### Calculated volume per atom, density and formation energy of crystals that contain sulfur

Calculations with PBE+D3(BJ) in GPAW 26.7.0 give the volume per atom, density and formation energy of the 11 crystals that contain sulfur listed here. Unlike the other columns, the mean atomic mass is not calculated but taken from the formula of each crystal.

| crystal | volume per atom (Å³) | density (g/cm³) | mean atomic mass (u) | formation energy (eV/atom) |
|---|---|---|---|---|
| InS (P6_3/mmc) | 26.126 | 4.7 | 73 | -0.6086 |
| PtSn3S8 (C2/m) | 21.311 | 5.2 | 67 | -0.5349 |
| Hf3SnS8 (P2/m) | 22.009 | 5.7 | 76 | -1.3880 |
| GeSnSeS3 (Pm) | 21.737 | 4.7 | 61 | -0.3921 |
| Li4Ga4Se7S (P3m1) | 19.792 | 4.7 | 56 | -0.5511 |
| LiInS2 (P3m1) | 22.243 | 3.5 | 46 | -0.9598 |
| SnSeS (P2_1/m) | 23.984 | 5.3 | 77 | -0.4579 |
| ReSn3S8 (P-6m2) | 20.622 | 5.4 | 67 | -0.2661 |
| Ta2W2Se3S5 (Cm) | 19.029 | 8.2 | 94 | -0.9211 |
| VMoTe2S2 (P-6m2) | 19.616 | 6.6 | 78 | -0.5984 |
| WTeS (C2/m) | 20.955 | 9.1 | 114 | -0.5089 |

Among these crystals, the density is highest for WTeS and lowest for LiInS2, at 9.1 g/cm³ and 3.5 g/cm³ respectively. On the whole, the mean atomic mass and the density rise together: where the mean atomic mass is higher, the density is mostly higher too. One counterexample is InS, whose mean atomic mass of 73 u is higher than that of PtSn3S8 (67 u), although its density, 4.7 g/cm³, is lower than the 5.2 g/cm³ of PtSn3S8. Density equals the mean atomic mass divided by the volume per atom. For InS the volume per atom is 26.126 Å³, against 21.311 Å³ for PtSn3S8, and this explains why InS is the less dense crystal despite its heavier atoms.